Computed shear modulus and bulk modulus of crystals that contain arsenic

This table collects calculated shear modulus and bulk modulus for 17 crystals that contain arsenic. The method throughout is PBE, and the program is VASP 6.6.1.

| crystal | structure | shear modulus (GPa) | bulk modulus (GPa) |
|---|---|---|---|
| K2LiAs | Cmcm | 8.7 | 16.4 |
| Ca3SbAs | Pmm2 | 10.2 | 28.1 |
| Al4AsPS3 | P-6m2 | 13.7 | 75.3 |
| Mg6BiSbAs2 | Fmm2 | 15.3 | 38.2 |
| Ga5SbAs2P2 | R3m | 15.9 | 60.9 |
| Sb3As5 | R3m | 24.2 | 37.8 |
| Al5As2PN2 | R3m | 26.8 | 91.2 |
| Al3InSb3As | R3m | 27.8 | 49.3 |
| AlGaIn2As4 | P-42m | 30.2 | 51.0 |
| GaInAsP | Pmm2 | 34.6 | 59.0 |
| Al3SbAs2 | P3m1 | 35.0 | 59.5 |
| Al5As2P3 | R3m | 44.0 | 76.2 |
| PbAs2O6 | P-31m | 54.4 | 112.4 |
| HfAs | rock salt | 59.6 | 126.8 |
| Ti4Co4SbAs3 | P-43m | 84.4 | 155.5 |
| RuAs2 | Pnnm | 106.1 | 151.1 |
| B2AsN | P-4m2 | 167.8 | 193.6 |

The bulk modulus ranges from 16.4 GPa for K2LiAs to 193.6 GPa for B2AsN. The bulk modulus and the shear modulus tend to go together here. Where the bulk modulus is higher, the shear modulus is mostly higher as well. One exception is Al4AsPS3. Its bulk modulus is higher than that of Al3InSb3As (75.3 GPa against 49.3 GPa), yet its shear modulus is lower (13.7 GPa against 27.8 GPa).